**Crystals of four elements: band gap and effective electron mass**

Below are the band gap and effective electron mass of 11 crystals of four elements. The calculations used rVV10 as implemented in VASP. Structure relaxation was done separately, with r2SCAN, before these runs. The mean atomic mass is not a calculated result. It follows directly from the formula.

```
crystal      structure  band gap (eV)  mean atomic mass (u)  electron mass (mₑ)
CdPbSeS           P3m1           0.45                107.66                 0.3
Mg2ZnCdTe4          Cm           1.12                 92.10                 0.1
Ti4PdPt3Si4      P-43m           0.85                 82.96                 0.5
Mg2ZnCdSe4          Cm           1.22                 67.79                 0.1
Ga2InAg3S6        C2/m           0.80                 64.19                 0.2
Sr2HfSnO6        Fm-3m           4.01                 56.84                 0.3
CaTi2PbO6         P4mm           2.02                 43.90                 0.8
SrHfAl2O6          R32           3.76                 41.61                 0.6
K3NaSe2O8        P-3m1           3.79                 30.44                 0.5
Sc2AlGaO6        P-6m2           3.15                 28.26                 0.6
YScSi2O7            C2           4.64                 27.46                 1.8
```

The band gap is largest for YScSi2O7, at 4.64 eV, and smallest for CdPbSeS, at 0.45 eV. The band gap and the mean atomic mass tend to move in opposite directions: a larger band gap usually comes with a lower mean atomic mass.

Sr2HfSnO6 and Sc2AlGaO6 go against this tendency. Sr2HfSnO6 has the larger band gap (4.01 eV against 3.15 eV), yet its mean atomic mass is higher: 56.84 u against 28.26 u. For the 6 entries that contain oxygen, the mean band gap comes to 3.56 eV. The other entries average 0.89 eV.